Using r2SCAN in VASP, I worked out the maximum shift of a host atom, maximum atomic spin moment, maximum gap near the Fermi level and outward shift of the neighbours for 12 point defects in crystals that contain bromine, and these calculated values make up the table below.

```json
[
  {"crystal": "LiBr", "crystal structure": "wurtzite", "defect": "Br vacancy, cell of 35 atoms", "max. shift of a host atom (Å)": 0.2, "max. spin moment of an atom (μB)": 0.007, "max. gap near the Fermi level (eV)": 3.6, "mean outward shift of neighbours (Å)": -0.156},
  {"crystal": "RbBr", "crystal structure": "rock salt", "defect": "Br vacancy, cell of 31 atoms", "max. shift of a host atom (Å)": 0.0, "max. spin moment of an atom (μB)": 0.010, "max. gap near the Fermi level (eV)": 4.0, "mean outward shift of neighbours (Å)": 0.007},
  {"crystal": "Na3BrCl2", "crystal structure": "I4/mmm", "defect": "Cl vacancy, cell of 29 atoms", "max. shift of a host atom (Å)": 0.0, "max. spin moment of an atom (μB)": 0.015, "max. gap near the Fermi level (eV)": 4.0, "mean outward shift of neighbours (Å)": 0.007},
  {"crystal": "SrHBr", "crystal structure": "P4/nmm", "defect": "Br vacancy, cell of 23 atoms", "max. shift of a host atom (Å)": 0.1, "max. spin moment of an atom (μB)": 0.027, "max. gap near the Fermi level (eV)": 2.8, "mean outward shift of neighbours (Å)": 0.001},
  {"crystal": "CaBr2", "crystal structure": "P4_2/mnm", "defect": "Br vacancy, cell of 23 atoms", "max. shift of a host atom (Å)": 0.1, "max. spin moment of an atom (μB)": 0.048, "max. gap near the Fermi level (eV)": 3.3, "mean outward shift of neighbours (Å)": -0.119},
  {"crystal": "CsCaBr3", "crystal structure": "P6_3/mmc", "defect": "Br vacancy, cell of 29 atoms", "max. shift of a host atom (Å)": 0.3, "max. spin moment of an atom (μB)": 0.069, "max. gap near the Fermi level (eV)": 3.6, "mean outward shift of neighbours (Å)": -0.090},
  {"crystal": "Na6BrClO2", "crystal structure": "Fm-3m", "defect": "Na vacancy, cell of 39 atoms", "max. shift of a host atom (Å)": 0.2, "max. spin moment of an atom (μB)": 0.343, "max. gap near the Fermi level (eV)": 2.6, "mean outward shift of neighbours (Å)": 0.107},
  {"crystal": "Rb2TeBr6", "crystal structure": "Fm-3m", "defect": "Br vacancy, cell of 35 atoms", "max. shift of a host atom (Å)": 0.3, "max. spin moment of an atom (μB)": 0.358, "max. gap near the Fermi level (eV)": 0.8, "mean outward shift of neighbours (Å)": -0.290},
  {"crystal": "Mg4AsBr3Cl2", "crystal structure": "P-62m", "defect": "Mg vacancy (next to 2 As and 3 Br), cell of 29 atoms", "max. shift of a host atom (Å)": 0.2, "max. spin moment of an atom (μB)": 0.365, "max. gap near the Fermi level (eV)": 1.5, "mean outward shift of neighbours (Å)": 0.086},
  {"crystal": "Cs2PtBr6", "crystal structure": "Fm-3m", "defect": "Br vacancy, cell of 35 atoms", "max. shift of a host atom (Å)": 0.2, "max. spin moment of an atom (μB)": 0.484, "max. gap near the Fermi level (eV)": 0.9, "mean outward shift of neighbours (Å)": 0.053},
  {"crystal": "Cs2ZrI3Br3", "crystal structure": "R3m", "defect": "Zr vacancy, cell of 35 atoms", "max. shift of a host atom (Å)": 1.7, "max. spin moment of an atom (μB)": 0.645, "max. gap near the Fermi level (eV)": 0.7, "mean outward shift of neighbours (Å)": -0.071},
  {"crystal": "Cs2ScCoBr6", "crystal structure": "P-3m1", "defect": "Cs vacancy, cell of 29 atoms", "max. shift of a host atom (Å)": 0.1, "max. spin moment of an atom (μB)": 2.177, "max. gap near the Fermi level (eV)": 1.3, "mean outward shift of neighbours (Å)": 0.032}
]
```

There is a general tendency for the maximum atomic spin moment to be smaller where the maximum gap near the Fermi level is larger. The Cl vacancy in Na3BrCl2 goes against this. Its maximum gap near the Fermi level is larger than that of the Br vacancy in LiBr (4.0 eV against 3.6 eV), yet its maximum atomic spin moment is larger (0.015 μB against 0.007 μB). Averaged over the 4 crystals that contain caesium, the maximum gap near the Fermi level is 1.6 eV, compared with 2.8 eV for the rest.